### Computed distance to the site's neighbours, change in volume per atom and maximum gap near the Fermi level of point defects in crystals that contain phosphorus

Here we have 14 point defects in crystals that contain phosphorus, and the table gives their distance to the site's neighbours, change in volume per atom and maximum gap near the Fermi level as we calculate them with r2SCAN in the unnamed code.

| crystal | crystal structure | defect | mean distance to neighbours (Å) | change in volume (%) | max. gap near the Fermi level (eV) |
|---|---|---|---|---|---|
| CdSiP2 | I-42d | 10% B | 2.024 | −2.07 | 1.50 |
| Ba2MgP2 | Ibam | S-doped, cell of 30 atoms | 2.619 | −0.79 | 0.99 |
| Ga2BP3 | Cc | S-doped, cell of 36 atoms | 2.039 | −0.13 | 1.32 |
| CaP | P-62m | As-doped, cell of 72 atoms | 2.415 | 0.24 | 0.59 |
| Al2Ga2As3P | P-4m2 | Ge-doped, +0.5% biaxial strain in the (001) plane, cell of 32 atoms | 2.511 | 0.39 | 1.20 |
| Ga3In4AsP6 | Cm | Si-doped, cell of 28 atoms | 2.488 | 0.53 | 1.18 |
| Al4As3P | Amm2 | Sn-doped, cell of 64 atoms | 2.596 | 0.61 | 1.66 |
| GaInAsP | R3m | Ge-doped, cell of 28 atoms | 2.524 | 0.91 | 0.50 |
| AlGa3P4 | P-43m | Sn-doped, cell of 32 atoms | 2.524 | 1.31 | 1.72 |
| BP | wurtzite | Zn-doped, cell of 72 atoms | 2.178 | 1.53 | 0.95 |
| ZnGeP2 | I-42d | In-doped, cell of 40 atoms | 2.525 | 1.59 | 1.45 |
| MgGeP2 | I-42d | 12.5% Pb | 2.584 | 2.31 | 1.48 |
| GaP | zinc blende | 12.5% Bi | 2.572 | 6.27 | 0.79 |
| Ga3B4P7 | I-4m2 | 25% Al | 2.304 | 8.54 | 0.57 |

Knowing the change in volume per atom of a crystal here tells us little about its maximum gap near the Fermi level. If we scan the maximum gap near the Fermi level column, Sn-doped AlGa3P4 comes out on top and Ge-doped GaInAsP ends up at the bottom. Averaging the maximum gap near the Fermi level over the 3 crystals that contain aluminium gives 1.53 eV. Over the remaining crystals it gives 1.03 eV.